We ran PBEsol calculations in GPAW on 7 point defects in crystals that contain silicon, and the table shows the resulting density of states near the Fermi level and substitution energy.

| crystal | crystal structure | defect | DOS within 0.4 eV of the Fermi level (states/eV per atom) | substitution energy (eV) |
|---|---|---|---|---|
| Si4GeC3 | P-43m | P-doped, cell of 32 atoms | 0.1 | -2.606 |
| SiGe3Sn2 | P3m1 | Ga-doped, cell of 24 atoms | 0.1 | -0.105 |
| WSi2 | I4/mmm | V-doped, −1.2% biaxial strain in the (001) plane, cell of 27 atoms | 0.2 | -0.431 |
| TaWSi2Ge2 | Amm2 | Ga-doped, cell of 36 atoms | 0.3 | 0.216 |
| NiPdSi | P-62m | Ge-doped, cell of 27 atoms | 0.3 | 0.812 |
| TaSiC2 | P6_3mc | Bi-doped, cell of 32 atoms | 0.3 | 3.547 |
| CaSi | Cmcm | Ga-doped, cell of 32 atoms | 0.4 | 0.153 |

Looking at the substitution energy, the values span from -2.606 eV for P-doped Si4GeC3 to 3.547 eV for Bi-doped TaSiC2. Crystals with a higher substitution energy mostly have a higher density of states near the Fermi level as well, although the trend is not strict.

One exception to this is Ge-doped NiPdSi, which has a higher substitution energy than Ga-doped CaSi (0.812 eV against 0.153 eV), yet its density of states near the Fermi level of 0.3 states/eV per atom is lower than the 0.4 states/eV per atom of Ga-doped CaSi. For the 3 crystals that contain germanium, the substitution energy averages -0.832 eV, whereas the other crystals come to 1.020 eV on average. We consider only neutral defects, with energies taken for atoms exchanged with the pure elements.